For 12 crystals that contain tellurium we now have Poisson's ratio and elastic constant C33, calculated at the PET-OMat-S level in UPET 0.3.1. They are all in the table.

```
crystal	Poisson's ratio	C33 (GPa)
TlSbTe2 (R-3m)	0.2991	33.5
GaAgTe2 (I-42d)	0.3253	49.5
GePb4Te5 (R-3m)	0.2786	54.7
MnHgTe2 (R3m)	0.3405	56.1
CdTe (wurtzite)	0.3249	57.9
AlAgTe2 (P-4m2)	0.3355	58.9
MgCd2Te2Se (P3m1)	0.3311	62.4
MgZnHgTe3 (P3m1)	0.3245	63.2
Cd2TeS (P3m1)	0.3522	70.6
Zn5Te2S3 (I-4m2)	0.2919	75.9
ZnHgTeSe (P3m1)	0.3296	78.8
Sc4Te (P-42_1c)	0.2680	95.2
```

Of all crystals in the table, Cd2TeS has the highest Poisson's ratio (0.3522) and Sc4Te the lowest Poisson's ratio (0.2680). Knowing the elastic constant C33 here doesn't tell you much about the Poisson's ratio. If we group the 3 crystals that contain cadmium on their own, their Poisson's ratio averages 0.3361. The others average 0.3103.